### A data brief on crystals that contain strontium: band gaps

We calculated the band gaps of 10 crystals that contain strontium with MS2, using VASP. The results are summarized in the table. All geometries had been relaxed with r2SCAN prior to the calculations reported here. The column for mean atomic mass needs no calculation, since the formula determines it.

```
crystal             band gap (eV)  mean atomic mass (u)
Sr2HfSnO6 (P4/mcc)            4.1                 56.84
SrCd2P2 (P-3m1)               1.1                 74.88
Sr2HfSnO6 (I4/m)              4.6                 56.84
Sr2TiRuO6 (P4/mmm)            0.0                 42.02
SrHfO3 (P4/mbm)               3.9                 62.82
SrCuSb (P6_3/mmc)             0.0                 90.98
Sr4ZrTi3O12 (Pmmm)            2.4                 38.86
SrCu4As2 (R-3m)               0.0                 70.24
Sr2MoO4 (I4/mmm)              0.0                 47.88
Sr2NbPbO6 (Fm-3m)             0.0                 57.13
```

Knowing the band gap of a crystal here says little about its mean atomic mass.

These results say nothing about whether each crystal can actually be made. Some are known only from calculations.